**Calculated mean nearest-neighbour distance and density of crystals of space group P2/m that contain ruthenium**

Mean nearest-neighbour distance and density, calculated with PBEsol in VASP 6.6.1, for 11 crystals of space group P2/m that contain ruthenium. Values are below.

```
crystal      mean nearest-neighbour distance (Å)  density (g/cm³)
IrRu3O8                                     1.94            8.321
Co2PdRuSi8                                  2.30            5.506
Co2NiRuSi8                                  2.31            5.286
Co2PtRuSi8                                  2.31            6.374
NiPdIrRuSi8                                 2.39            6.430
Co2RhRu                                     2.46           10.738
Co4NiCu2Ru                                  2.48            9.776
Al5Ni2CuRu2                                 2.51            6.841
Al6Co2RhRu3                                 2.51            7.542
NiRu2Mo                                     2.53           11.115
NiIrRu2                                     2.62           14.555
```

Crystals with a larger mean nearest-neighbour distance mostly have a higher density too. Not without exceptions. One case that does not fit: NiPdIrRuSi8 against IrRu3O8. The mean nearest-neighbour distance of NiPdIrRuSi8 is larger (2.39 Å against 1.94 Å). Its density is lower (6.430 g/cm³ against 8.321 g/cm³). Al5Ni2CuRu2 and Co2RhRu are another exception. Al5Ni2CuRu2 has the larger mean nearest-neighbour distance (2.51 Å against 2.46 Å), but its density is lower (6.841 g/cm³ against 10.738 g/cm³). Density along one group of the periodic table: Co2NiRuSi8 5.286 g/cm³, Co2PdRuSi8 5.506 g/cm³, Co2PtRuSi8 6.374 g/cm³. Steady rise. NiIrRu2 has the highest density in the table, 14.555 g/cm³. Co2NiRuSi8 has the lowest, 5.286 g/cm³.